## Summary of density of states near the Fermi level and Fermi velocity in crystals with the hcp structure

Below are density of states near the Fermi level and Fermi velocity of 12 crystals with the hcp structure, all computed with PBEsol using FLEUR MaX-R8.1. Prior to these runs, each structure was relaxed with PBE.

| crystal | DOS within 0.2 eV of the Fermi level (states/eV per atom) | mean Fermi velocity (×10⁵ m/s) |
|---|---|---|
| Cu | 0.3 | 9.525 |
| Ta | 1.3 | 4.810 |
| Tl | 0.5 | 10.534 |
| Mo | 1.3 | 5.088 |
| Ir | 1.2 | 5.293 |
| Os | 0.6 | 7.744 |
| Co | 0.9 | 3.364 |
| Rh | 1.7 | 3.673 |
| Cr | 1.6 | 3.127 |
| Pt | 1.9 | 3.653 |
| Ho | 17.5 | 0.264 |
| Zr | 1.0 | 3.239 |

Crystals whose Fermi velocity is higher tend to have a lower density of states near the Fermi level. One case against the tendency is Mo versus Co: Fermi velocity 5.088 ×10⁵ m/s against 3.364 ×10⁵ m/s, but density of states near the Fermi level 1.3 states/eV per atom against 0.9 states/eV per atom, so the density of states near the Fermi level of Mo is higher. Ho shows the highest density of states near the Fermi level here (17.5 states/eV per atom), while Cu shows the lowest (0.3 states/eV per atom).